## Calculated electronic permittivity and band gap of crystals that contain oxygen

For 8 crystals that contain oxygen I computed the electronic permittivity and band gap with r2SCAN+D3(BJ)-ATM in the unnamed code. The table gives the results. I used structures that had been relaxed beforehand with r2SCAN.

| crystal | structure | electronic relative permittivity | band gap (eV) |
|---|---|---|---|
| Zr2SiGeO8 | I-4m2 | 4.012 | 5.235 |
| SiGeO4 | I4_1md | 3.599 | 4.017 |
| HfSiO4 | I4_1md | 4.040 | 3.966 |
| K2TaNbO6 | Cm | 4.887 | 2.614 |
| MgAlGaO4 | Cm | 3.254 | 3.983 |
| ThZrTiO6 | Cm | 4.582 | 3.691 |
| ThZr2O6 | C2/m | 4.165 | 5.019 |
| ThTi2O6 | C2/m | 5.052 | 3.438 |

At the top of the range in electronic permittivity is ThTi2O6 with 5.052, at the bottom MgAlGaO4 with 3.254. Crystals with a larger band gap mostly have a lower electronic permittivity. Compared with MgAlGaO4, Zr2SiGeO8 has a larger band gap (5.235 eV against 3.983 eV) and still an electronic permittivity that is higher (4.012 against 3.254). For the 3 crystals that contain thorium, the electronic permittivity averages 4.600, while the others average 3.958.